This table gives calculated values of the effective hole mass, density and band gap for 14 crystals that contain sulfur. The calculations used r2SCAN and were carried out in VASP. Calculations of this kind do not establish whether all of these crystals can be synthesized, and some of them exist only as theoretical structures.

| crystal | hole mass (mₑ) | density (g/cm³) | band gap (eV) |
|---|---|---|---|
| CaMg4PbS6O24 (P-3) | 5.5 | 3.382 | 5.614 |
| Li4SO (P-43m) | 1.7 | 1.229 | 3.263 |
| NaLiSO (P3m1) | 1.2 | 1.979 | 0.446 |
| InAsS4 (I-4) | 1.0 | 3.342 | 2.273 |
| SiS2 (P6_222) | 1.0 | 1.941 | 2.373 |
| Zr3Hf3SN6O2 (Cm) | 0.7 | 8.349 | 1.639 |
| ZnIn2S4 (Ama2) | 0.6 | 4.147 | 1.800 |
| Zn5CdS6 (P3m1) | 0.6 | 4.273 | 2.133 |
| Mg2TeS (P-4m2) | 0.6 | 3.126 | 2.185 |
| Mg3Zn2Cd3S8 (Pm) | 0.6 | 3.628 | 2.427 |
| Zn3BeS4 (P3m1) | 0.5 | 3.781 | 3.218 |
| Au2S (Pn-3m) | 0.5 | 9.633 | 2.436 |
| MgZn3Se3S (Pm) | 0.4 | 4.472 | 2.178 |
| Sr3PbS4 (Pm-3m) | 0.2 | 4.539 | 1.763 |

The values of the effective hole mass span the interval between 0.2 mₑ, found for Sr3PbS4, and 5.5 mₑ, found for CaMg4PbS6O24. The density and the effective hole mass vary largely in opposite directions: a higher density usually coincides with a smaller effective hole mass. One deviation concerns Zr3Hf3SN6O2 and Zn3BeS4. The density is higher for Zr3Hf3SN6O2, at 8.349 g/cm³ against 3.781 g/cm³, but the effective hole mass of Zr3Hf3SN6O2, 0.7 mₑ, is larger than that of Zn3BeS4, 0.5 mₑ.